Here we look at 9 point defects in crystals that contain germanium. Their distance to the site's neighbours and density of states near the Fermi level were calculated with PBEsol, using VASP, and are given in the table.

| crystal | crystal structure | defect | mean distance to neighbours (Å) | DOS within 0.4 eV of the Fermi level (states/eV per atom) |
|---|---|---|---|---|
| Si4Ge3Sn2C3 | Pmm2 | Al-doped, cell of 24 atoms | 2.39 | 0.12 |
| NiPdGe | P4/nmm | 25% Co | 2.42 | 0.26 |
| Si5Ge2Sn3 | R3m | 6.67% P | 2.45 | 0.15 |
| Ge3Sn | R3m | 8.33% P | 2.49 | 0.18 |
| Si3Ge2Sn | P3m1 | In-doped, cell of 24 atoms | 2.56 | 0.12 |
| SiGe2Sn | P3m1 | 12.5% Bi | 2.72 | 0.18 |
| Pt8Si7Ge | Pm | 14.3% As | 2.73 | 0.28 |
| Ta2NbGe6 | C222 | 16.7% Si | 2.75 | 0.33 |
| TiGe2 | Fddd | 25% Hf | 2.82 | 0.36 |

- If we only looked at the distance to the site's neighbours, SiGe2Sn with 12.5% Bi and Pt8Si7Ge with 14.3% As would seem alike (2.72 Å and 2.73 Å), but the density of states near the Fermi level separates them clearly (0.18 states/eV per atom against 0.28 states/eV per atom).
- Crystals with a larger distance to the site's neighbours mostly also have a higher density of states near the Fermi level.
- This does not hold for In-doped Si3Ge2Sn and NiPdGe with 25% Co, though: the distance to the site's neighbours of In-doped Si3Ge2Sn is larger (2.56 Å compared with 2.42 Å), yet its density of states near the Fermi level is lower than that of NiPdGe with 25% Co (0.12 states/eV per atom compared with 0.26 states/eV per atom).
- For the 5 crystals in the table that contain tin, the mean density of states near the Fermi level comes to 0.15 states/eV per atom. For all the others it is 0.31 states/eV per atom.